The table covers 11 films with (101) faces. Their surface energy and mean nearest-neighbour distance were obtained from calculations with EAM in LAMMPS.

| crystal | crystal structure | film | surface energy (J/m²) | mean nearest-neighbour distance (Å) |
|---|---|---|---|---|
| Ta2Mo5(101) | I4/mmm | 9.4 Å | 2.5 | 2.7296 |
| Ta2Co(101) | I4/mcm | 9.7 Å | 2.3 | 2.5578 |
| CoMo2(101) | I4/mcm | 9.2 Å | 2.3 | 2.5004 |
| NiMo(101) | P4/nmm | 10.9 Å | 2.1 | 2.5358 |
| PdPt(101) | P4/mmm | 4.6 Å | 1.9 | 2.6065 |
| Zr2Ni(101) | I4/mcm | 10.0 Å | 1.9 | 2.6697 |
| TiCu(101) | P4/nmm | 16.6 Å | 1.7 | 2.6016 |
| FeNi(101) | P4/mmm | 6.2 Å | 1.5 | 2.4895 |
| Al2Cu(101) | I4/mcm | 5.6 Å | 1.2 | 2.5081 |
| TiAl(101) | P4/mmm | 13.9 Å | 1.1 | 2.8103 |
| AgAu(101) | P4/mmm | 11.7 Å | 1.0 | 2.7824 |

The mean nearest-neighbour distance does not follow the surface energy in any clear way. The 3 crystals that contain molybdenum have a mean surface energy of 2.3 J/m². For the others, the mean is 1.6 J/m². The surface energy ranges from 1.0 J/m² for AgAu(101) to 2.5 J/m² for Ta2Mo5(101).